Table of formation energy, band gap and mean nearest-neighbour distance for crystals that contain bromine

For 10 crystals that contain bromine, I calculated the formation energy, band gap and mean nearest-neighbour distance with rSCAN as implemented in VASP. The results are collected in the following table.

| crystal | structure | formation energy (eV/atom) | band gap (eV) | mean nearest-neighbour distance (Å) |
|---|---|---|---|---|
| CsPbBrCl2 | P4/mmm | -1.683 | 2.073 | 3.0889 |
| Cs2SnBr3Cl3 | Fmm2 | -1.651 | 2.176 | 2.8011 |
| Ba2NaBrO6 | Fm-3m | -1.623 | 1.422 | 2.0668 |
| Cs2SnBr6 | Fm-3m | -1.544 | 1.796 | 2.9021 |
| RbCdBr3 | P6_3mc | -1.519 | 3.387 | 2.9889 |
| RbCdBr3 | P6_3/mmc | -1.519 | 3.387 | 2.9891 |
| RbCdBr3 | cubic perovskite | -1.500 | 1.421 | 2.9825 |
| CsSnBr3 | cubic perovskite | -1.432 | 0.685 | 3.1620 |
| CsSnIBr2 | P4/mmm | -1.335 | 0.475 | 3.2075 |
| CsSnI2Br | P4/mmm | -1.244 | 0.493 | 3.2745 |

The lowest formation energy in this set is that of CsPbBrCl2 (-1.683 eV/atom), and the highest is that of CsSnI2Br (-1.244 eV/atom). There is a general tendency for the formation energy to be higher when the mean nearest-neighbour distance is larger. This does not hold for CsPbBrCl2 and Cs2SnBr6. Although the mean nearest-neighbour distance of CsPbBrCl2 is larger (3.0889 Å compared with 2.9021 Å), its formation energy of -1.683 eV/atom is lower than the -1.544 eV/atom of Cs2SnBr6. Averaged over the 5 crystals that contain tin, the formation energy is -1.441 eV/atom. For the remaining crystals, the mean is -1.569 eV/atom.